UPET was used with PET-MAD-S 1.6 to calculate the mean nearest-neighbour distance and surface energy of the 9 films that contain niobium tabulated below.

\begin{tabular}{lrrrr}
\hline
crystal & crystal structure & film & mean nearest-neighbour distance (Å) & surface energy (J/m²) \\
\hline
Nb3VC2N2(11-20) & P-6m2 & 5.4 Å & 2.031 & 1.88 \\
NbP(110) & I4\_1md & 10.6 Å & 2.481 & 2.21 \\
TiNbB2(100) & Pmn2\_1 & 4.6 Å & 2.036 & 3.43 \\
NbAlMo(11-20) & P3m1 & 9.0 Å & 2.622 & 2.39 \\
TaNbC(11-20) & P3m1 & 6.3 Å & 2.110 & 3.59 \\
Zr2TiNbN4(010) & C2/m & 4.7 Å & 2.124 & 2.80 \\
TaNbRu2(110) & P4/mmm & 6.4 Å & 2.679 & 2.69 \\
Nb2Mo3(110) & I4/mmm & 6.7 Å & 2.691 & 2.67 \\
CsNbF6(11-20) & R-3 & 12.0 Å & 2.050 & 0.13 \\
\hline
\end{tabular}

The surface energy of a crystal here gives little indication of its mean nearest-neighbour distance. The values of mean nearest-neighbour distance span from 2.031 Å (Nb3VC2N2(11-20)) up to 2.691 Å (Nb2Mo3(110)).